Listed below are 15 films that contain antimony together with their surface energy and mean nearest-neighbour distance, as calculated with PET-MAD-S 1.6 using UPET.

| crystal | crystal structure | film | surface energy (J/m²) | mean nearest-neighbour distance (Å) |
|---|---|---|---|---|
| AlGa2SbAs2(11-20) | P3m1 | 4.1 Å | 0.541 | 2.443 |
| CuSbS2(100) | Pnma | 9.0 Å | 0.454 | 2.342 |
| Ga5Sb4As(100) | I-4m2 | 8.7 Å | 0.570 | 2.584 |
| AlInSbN(11-20) | R3m | 7.7 Å | 0.322 | 2.105 |
| NaZnSb(100) | P4/nmm | 11.0 Å | 0.451 | 2.835 |
| AuSbTe2(11-20) | R3m | 4.2 Å | 0.335 | 2.696 |
| CaZn2Sb2(10-11) | P-3m1 | 13.6 Å | 0.414 | 2.751 |
| GaIn4Sb2P3(11-20) | R3m | 4.3 Å | 0.415 | 2.508 |
| Ga3SbAsP(010) | Cm | 8.2 Å | 0.636 | 2.412 |
| CuSbSe2(010) | Pnma | 8.1 Å | 0.248 | 2.421 |
| PtSb(11-20) | NiAs type | 10.6 Å | 0.819 | 2.692 |
| PdSbTe(001) | P2_13 | 13.3 Å | 0.394 | 2.686 |
| GaSb(110) | zinc blende | 8.8 Å | 0.569 | 2.642 |
| AlIn2Sb2P(11-20) | P3m1 | 6.5 Å | 0.452 | 2.601 |
| InSb(110) | zinc blende | 13.9 Å | 0.472 | 2.816 |

The surface energy ranges from 0.248 J/m² for CuSbSe2(010) to 0.819 J/m² for PtSb(11-20). No clear trend connects the surface energy with the mean nearest-neighbour distance among these crystals.

Splitting the table by whether the crystals contain arsenic gives a mean surface energy of 0.582 J/m² for those 3 and 0.445 J/m² for the rest. CuSbS2(100) and NaZnSb(100) differ little in surface energy (0.454 J/m² and 0.451 J/m²) but markedly in mean nearest-neighbour distance (2.342 Å and 2.835 Å).